For 6 crystals of space group P3m1 that contain phosphorus, we calculated the lattice parameter a and density with CHGNet 0.3.0+D3(BJ), using the chgnet package. The results are collected in the table below. The mean atomic mass in the table is not a result of the calculations but follows directly from the formula.

| crystal | a (Å) | density (g/cm³) | mean atomic mass (u) |
|---|---|---|---|
| Al2AsP | 3.90 | 3.11 | 40 |
| GaAlP2 | 3.84 | 3.27 | 40 |
| AlInP2 | 3.97 | 3.79 | 51 |
| GaInP2 | 3.96 | 4.59 | 62 |
| Ga2AsP | 3.90 | 4.79 | 61 |
| In2AsP | 4.17 | 5.22 | 84 |

The lattice parameter a and the mean atomic mass broadly rise together: a larger lattice parameter a usually goes with a higher mean atomic mass. An example that departs from the trend is AlInP2. Its lattice parameter a of 3.97 Å lies above the 3.96 Å of GaInP2, yet its mean atomic mass is lower: 51 u against 62 u. The 3 crystals that contain indium have a mean lattice parameter a of 4.03 Å, the others one of 3.88 Å.